Calculations with r2SCAN in the unnamed code supply the density of states at the Fermi level, volume per atom and maximum atomic spin moment of 12 crystals of four elements, and these values make up the table below.

```
crystal,DOS at the Fermi level (states/eV per atom),volume per atom (Å³),max. spin moment of an atom (μB)
BaCaMn2O6 (P4/mmm),0.070,11.170,2.476
Ca2TiRuO6 (I4/m),0.247,11.296,1.118
ZnCuSn2O6 (R3),0.490,11.335,0.686
La2AlRuO6 (P4/mmm),0.156,11.658,0.578
Sr2TiRuO6 (I4/m),0.210,11.993,1.123
TiRuPb2O6 (I4/m),0.242,12.242,1.111
Ba2TiRuO6 (Fm-3m),0.217,12.771,1.127
InFeAgPd (F-43m),0.487,16.397,3.312
InAgPdRe (F-43m),0.337,17.012,2.081
MnInAgPd (F-43m),0.343,17.032,4.272
Gd2GaAu2P (P-6m2),0.520,21.251,7.124
Gd2MnCoPb2 (P-4m2),0.613,23.988,7.074
```

Among these crystals, Gd2MnCoPb2 has the highest density of states at the Fermi level and BaCaMn2O6 the lowest. In most cases, the crystals whose volume per atom is larger are also those whose density of states at the Fermi level is higher.

The tendency does not hold in every case. Compare Ba2TiRuO6 and ZnCuSn2O6: the former has the larger volume per atom (12.771 Å³ against 11.335 Å³), but its density of states at the Fermi level is lower (0.217 states/eV per atom against 0.490 states/eV per atom). With volumes per atom of 11.170 Å³ and 11.335 Å³, BaCaMn2O6 and ZnCuSn2O6 are almost alike in this respect, yet the density of states at the Fermi level is 0.070 states/eV per atom for the one and 0.490 states/eV per atom for the other. If we separate the 7 crystals that contain oxygen from the rest, we find a mean density of states at the Fermi level of 0.233 states/eV per atom for them and of 0.460 states/eV per atom for the others.